## Films with (001) faces: ionisation energy and band gap

The table lists the ionisation energy and band gap of 8 films with (001) faces, calculated with vdW-DF-C09 in SIESTA 5.4.2. The crystal structures used here had previously been relaxed with PBE.

| crystal | crystal structure | film | ionisation energy (eV) | band gap (eV) |
|---|---|---|---|---|
| Mg3Si3Se2O7(001) | – | 7 Å, Se at the surface | 4.98 | 0.96 |
| Mg3Si3S2O7(001) | – | 7 Å, S at the surface | 5.97 | 1.61 |
| TaNO(001) | P2_1/c | 5.2 Å | 6.29 | 1.71 |
| ZrTiO4(001) | P2/c | 10.3 Å | 6.00 | 2.27 |
| SiGeO4(001) | P2/c | 7.0 Å | 7.17 | 2.55 |
| HfO2(001) | rutile | 4.9 Å | 4.63 | 2.66 |
| NaLuO2(001) | I4_1/amd | 10.1 Å | 4.22 | 3.11 |
| MgSiO3(001) | – | 7 Å, O at the surface | 6.75 | 3.21 |

Within this set, the band gap gives no useful indication of the ionisation energy. No crystal in the table exceeds the band gap of MgSiO3(001) (3.21 eV), and none falls below that of Mg3Si3Se2O7(001) (0.96 eV).